## Table of effective hole mass, effective electron mass and band gap: crystals of four elements

Using VASP at the r2SCAN level, I obtained the effective hole mass, effective electron mass and band gap of 17 crystals of four elements, as listed below.

| crystal | structure | hole mass (mₑ) | electron mass (mₑ) | band gap (eV) |
|---|---|---|---|---|
| AlGaIn2N4 | I-4 | 0.41 | 0.15 | 1.365 |
| LaLuAl2O6 | Fm-3m | 0.80 | 0.50 | 3.789 |
| K2SnPbCl6 | P4/mmm | 0.14 | 0.24 | 1.491 |
| ScGa2InO6 | P-3m1 | 2.31 | 0.32 | 2.752 |
| HfSi2SnO8 | Immm | 1.54 | 0.37 | 3.398 |
| Y3Sc2BN6 | P2/m | 0.35 | 0.30 | 0.709 |
| TaPbAsO6 | P312 | 0.62 | 0.62 | 1.974 |
| K6TaNbSe8 | R3 | 1.18 | 1.17 | 2.177 |
| MgCu2GeSe4 | I-4 | 0.30 | 0.10 | 0.521 |
| Mg3Zn2Hg3S8 | C2/m | 0.63 | 0.57 | 1.875 |
| SnPb2Te2Se | P-3m1 | 0.10 | 0.14 | 0.552 |
| ScAlIn2O6 | Cm | 3.46 | 0.33 | 2.902 |
| LiGaNiCl6 | P-31c | 2.29 | 1.60 | 1.772 |
| La2Sc2N3F3 | Pm | 1.39 | 0.95 | 1.798 |
| Zn2Cd4Te5Se | Pmm2 | 0.22 | 0.10 | 1.139 |
| MgZnCd2Se4 | P1 | 0.34 | 0.13 | 1.559 |
| Ti4PdPt3Sn4 | P-43m | 0.73 | 1.26 | 0.843 |

Crystals with a larger band gap mostly have a larger effective hole mass as well. Not every pair follows this. For LaLuAl2O6 the band gap is 3.789 eV and for LiGaNiCl6 it is 1.772 eV, so LaLuAl2O6 has the larger band gap, yet the effective hole mass of LaLuAl2O6, 0.80 mₑ, is smaller than that of LiGaNiCl6, 2.29 mₑ. Split into two groups, the table gives a mean band gap of 2.963 eV for the 5 crystals that contain oxygen and 1.317 eV for all others. Among these crystals, the band gap of LaLuAl2O6 is largest, at 3.789 eV, while that of MgCu2GeSe4 is smallest, at 0.521 eV.